In this exercise we examine 18 point defects in crystals that contain magnesium. The table reports their change in volume per atom and distance to the site's neighbours, each calculated with PET-OMat-S as implemented in UPET.

```
crystal      crystal structure                                                             defect  change in volume (%)  mean distance to neighbours (Å)
MgAg3                   I4/mmm                                         Li-doped, cell of 32 atoms                 -0.50                             2.92
MgZn3O4                   P3m1                                         Ag-doped, cell of 32 atoms                  1.97                             2.24
MgCdC2O6                   R-3                                          B-doped, cell of 40 atoms                  0.67                             1.38
MgCu4Sn                  F-43m                                         Sb-doped, cell of 24 atoms                  0.51                             2.99
MgZnW2O8                    P2                                          V-doped, cell of 48 atoms                 -0.75                             1.95
MgNi4O8                   R-3m                                                            12.5% N                  0.01                             1.89
Mg4NiO5                   C2/m                                         Ga-doped, cell of 50 atoms                  0.65                             2.06
MgO2                      Pa-3                                         Bi-doped, cell of 48 atoms                  3.62                             2.36
MgZnO2                      Cm                                                             25% Al                  0.20                             1.82
MgSiN2                  Pna2_1                                                             25% Al                  3.18                             1.88
SrMg2N2                  P-3m1                                                             25% Sb                 12.04                             2.67
MgSn2Pb3Se6               P3m1                                                           11.1% Sb                 -0.17                             2.97
Mg2Zn2Te3Se                 Pm  Sb-doped, +2% biaxial strain in the (001) plane, cell of 32 atoms                  0.26                             2.70
Mg4AsCl5                 P-62m                                         Br-doped, cell of 30 atoms                  1.51                             2.64
MgNi2O4                 I4_1/a                                                             25% Mn                  2.31                             1.94
Mg3ZnO4                  Pm-3m                                                            12.5% N                  0.64                             2.13
Mg3Sc2Ru                P4/mmm                                         Li-doped, cell of 54 atoms                 -0.34                             3.14
Ba4MgZnAs4                I222                                                           12.5% Cs                  1.81                             3.60
```

The change in volume per atom is largest for SrMg2N2 with 25% Sb, which reaches 12.04 %, and smallest for V-doped MgZnW2O8, which has -0.75 %. For these crystals, knowing the change in volume per atom tells us little about the distance to the site's neighbours.